For 10 crystals that contain chlorine, the Debye temperature and minimum optical phonon frequency given below were calculated with PBEsol, using VASP.

```
crystal             elastic Debye temperature (K)  min. optical phonon at Γ (cm⁻¹)
LaSc2S4Cl (P4/mmm)                            258                               42
Sr2PCl (R-3m)                                 264                               92
KTlCl2 (P-3m1)                                147                               40
Ba2CuClO2 (R-3m)                              211                               46
LuBi2ClO4 (P4/mmm)                            285                               57
Li4BrCl3 (C2/m)                               373                               93
PbCl2 (fluorite)                              168                               79
Cs2WCl6 (Fm-3m)                               133                               50
Cs3As2Cl9 (P-3m1)                             164                               42
Cs3BrCl2 (Immm)                               127                               40
```

The minimum optical phonon frequency and the Debye temperature tend to increase together across the table. Contrary to this tendency, the Debye temperature of Cs2WCl6 (133 K) is lower than that of LaSc2S4Cl (258 K), even though the minimum optical phonon frequency of Cs2WCl6 (50 cm⁻¹) is higher than that of LaSc2S4Cl (42 cm⁻¹).